Table of effective electron mass and minimum direct gap for crystals that contain oxygen

Calculations with optB88-vdW in VASP 6.6.1 gave the effective electron mass and minimum direct gap listed here for 6 crystals that contain oxygen. Before these calculations, the crystal structures were relaxed with r2SCAN. The mean atomic mass followed directly from the chemical formula.

```
crystal,electron mass (mₑ),minimum direct gap (eV),mean atomic mass (u)
Sc2TaNbO8 (P2),2.014,3.66,40.98
Y2TaNbO8 (P2),3.549,3.79,48.30
ScPb2SbO6 (P4/mmm),0.304,2.36,67.71
Y2HfTiO7 (Cm),2.455,2.77,46.92
TaNb2BiO10 (Amm2),1.014,1.52,52.55
MgCdGeSnO6 (R3),0.239,1.76,42.40
```

At the top of the range in effective electron mass stood Y2TaNbO8 with 3.549 mₑ, and at the bottom MgCdGeSnO6 with 0.239 mₑ. On the whole, the effective electron mass rose with the minimum direct gap, though not in every case. One exception was Sc2TaNbO8: its minimum direct gap was larger than that of Y2HfTiO7 (3.66 eV against 2.77 eV), yet its effective electron mass was smaller (2.014 mₑ against 2.455 mₑ). Across the table, the 3 crystals that contain niobium had a mean effective electron mass of 2.192 mₑ, and the others one of 0.999 mₑ.

Calculations of this kind do not tell whether every crystal here can be made. Some of them exist only on paper.